Crystals of space group Pnma that contain oxygen: minimum direct gaps

The entries in the table are the minimum direct gaps of 8 crystals of space group Pnma that contain oxygen, computed with PBEsol in CP2K. Before these calculations, the structures were relaxed with a different method, r2SCAN. Unlike the other columns, the mean atomic mass needs no calculation. It is fixed by the formula alone.

```
crystal  minimum direct gap (eV)  mean atomic mass (u)
Al2SiO5                      5.2                  20.3
Ca2SiO4                      4.3                  24.6
SrZrO3                       3.8                  45.4
BaGaBO4                      3.6                  40.3
GaPbBO4                      3.2                  50.2
LaInO3                       2.7                  60.3
Cs2O                         1.6                  93.9
In2O3                        0.3                  55.5
```

The minimum direct gap ranges from 0.3 eV for In2O3 to 5.2 eV for Al2SiO5. The mean atomic mass and the minimum direct gap run roughly against each other: a higher mean atomic mass usually comes with a smaller minimum direct gap. The trend does not hold for SrZrO3 and BaGaBO4. With 45.4 u, SrZrO3 has the higher mean atomic mass (against 40.3 u for BaGaBO4), but its minimum direct gap is larger: 3.8 eV against 3.6 eV.